# Band gap and maximum atomic spin moment for a set of crystals that contain fluorine

Please find below the band gap and maximum atomic spin moment of 12 crystals that contain fluorine, which I calculated with HSE06 in the unnamed plane-wave code. For the structures themselves, I relied on an earlier relaxation with r2SCAN. The mean atomic mass follows from the formula alone and was not calculated.

```
crystal,structure,band gap (eV),max. spin moment of an atom (μB),mean atomic mass (u)
ZrMnF6,Fm-3m,5.5,4.282,32.52
Li4Co3OF8,Cm,3.8,2.664,23.28
Na4CuPdF8,P-1,3.5,0.814,29.57
MoBiF6,R-3,3.5,2.015,52.36
In2CoF4,I4/mmm,3.0,2.641,52.08
MnIn2F4,I4/mmm,2.5,4.255,51.51
LiCoF4,P2_1/c,2.3,1.777,23.64
ZrCoF6,Fm-3m,0.0,2.683,33.02
In2FeF4,I4/mmm,0.0,3.521,51.64
ZrCuF6,Fm-3m,0.0,0.829,33.59
CrIn2F4,I4/mmm,0.0,2.936,51.09
SrMnPF,P4/nmm,0.0,4.276,48.13
```

The maximum atomic spin moment ranges from 0.814 μB for Na4CuPdF8 to 4.282 μB for ZrMnF6. As far as this table shows, the maximum atomic spin moment gives no clear indication of the mean atomic mass.